Gap between filled and empty levels and distance to the site's neighbours for a set of rhenium-doped crystals

For 9 rhenium-doped crystals, we collect here the gap between filled and empty levels and distance to the site's neighbours as obtained from r2SCAN calculations carried out in the unnamed code.

| crystal | crystal structure | defect | gap between filled and empty levels (eV) | mean distance to neighbours (Å) |
|---|---|---|---|---|
| GeTe | R3m | Re-doped, cell of 54 atoms | 0.199 | 2.78 |
| AlAs | zinc blende | Re-doped, cell of 54 atoms | 0.508 | 2.42 |
| SiGe | zinc blende | Re-doped, cell of 54 atoms | 0.000 | 2.42 |
| InCuSe2 | I-42d | Re-doped, cell of 32 atoms | 0.000 | 2.41 |
| InP | wurtzite | Re-doped, cell of 36 atoms | 0.456 | 2.31 |
| InGaZnO4 | R3m | Re-doped, cell of 28 atoms | 0.000 | 2.05 |
| SrTiO3 | I4/mcm | Re-doped, cell of 40 atoms | 0.427 | 1.98 |
| LiNbO3 | R3c | Re-doped, cell of 40 atoms | 0.081 | 1.96 |
| Bi2SeO2 | I4/mmm | Re-doped, cell of 45 atoms | 0.179 | 1.93 |

There is no evident connection here between the gap between filled and empty levels and the distance to the site's neighbours.